This table holds the mean nearest-neighbour distance and formation energy of 16 crystals that contain indium. The numbers come from PBE calculations run in SIESTA.

| crystal | structure | mean nearest-neighbour distance (Å) | formation energy (eV/atom) |
|---|---|---|---|
| La6ZnInC2 | P4/mmm | 2.8299 | -0.2034 |
| InCuAu2Sn | P3m1 | 2.7580 | -0.0300 |
| In4Sb3P | Pmm2 | 2.7431 | -0.1244 |
| In3Sb2P | P3m1 | 2.7377 | -0.1216 |
| Al3GaIn2Sb6 | P3m1 | 2.7338 | -0.1401 |
| AlGaInSb3 | Cm | 2.7267 | -0.1545 |
| In5Sb2P3 | Cm | 2.6542 | -0.1635 |
| TaInS2 | P6_3/mmc | 2.5959 | -0.9511 |
| Al2InBSb4 | P3m1 | 2.5865 | 0.1427 |
| GaInS2 | I222 | 2.5858 | -0.5725 |
| NaInSO | Pmm2 | 2.2882 | -1.1592 |
| Na5In3O4 | C2/m | 2.2793 | -0.9069 |
| Sc4InN5 | I4/mmm | 2.2408 | -1.6679 |
| In2O3 | R-3c | 2.1717 | -1.5180 |
| InAlN2 | I-42d | 1.9866 | -0.7416 |
| InB2PN2 | Cm | 1.5917 | -0.2260 |

Of all crystals in the table, La6ZnInC2 has the largest mean nearest-neighbour distance (2.8299 Å). InB2PN2 has the smallest mean nearest-neighbour distance (1.5917 Å). As a rule, a higher formation energy comes with a larger mean nearest-neighbour distance. There may be exceptions. Take Al2InBSb4 and La6ZnInC2. The formation energy of Al2InBSb4 is higher (0.1427 eV/atom vs. -0.2034 eV/atom), but its mean nearest-neighbour distance is smaller (2.5865 Å vs. 2.8299 Å). This goes against the trend.